The table below lists the minimum optical phonon frequency, elastic constant C12 and maximum zone-centre phonon frequency without LO shift of 9 crystals of space group P-3m1, all calculated with PET-OMAD-S in UPET 0.3.1.

```
crystal   min. optical phonon at Γ (cm⁻¹)  C12 (GPa)  max. phonon at Γ, no LO shift (cm⁻¹)
CuAu2Sn3                            32.79         74                                 211.1
SrIn2H2                             75.02         42                                1088.0
In3Pd2                              87.39         82                                 185.0
Ta4W5                               88.31        188                                 194.2
ZnAl2Pt                             97.51         62                                 269.0
SrGa2H2                            101.07         32                                1314.2
HfW2N3                             108.66        247                                 627.5
SrAl2H2                            138.34         34                                1278.3
Zr2VC3                             168.58        126                                 650.4
```

A higher elastic constant C12 mostly goes with a lower maximum zone-centre phonon frequency without LO shift in this table, although the trend is not strict. Not all crystals follow this pattern. The elastic constant C12 is higher for HfW2N3 (247 GPa) than for In3Pd2 (82 GPa), whereas the maximum zone-centre phonon frequency without LO shift of HfW2N3 (627.5 cm⁻¹) is higher than that of In3Pd2 (185.0 cm⁻¹). Zr2VC3 is a further exception. Its elastic constant C12 is higher than that of CuAu2Sn3 (126 GPa against 74 GPa), yet its maximum zone-centre phonon frequency without LO shift is higher than that of CuAu2Sn3 (650.4 cm⁻¹ against 211.1 cm⁻¹). The elastic constant C12 ranges from 32 GPa for SrGa2H2 up to 247 GPa for HfW2N3.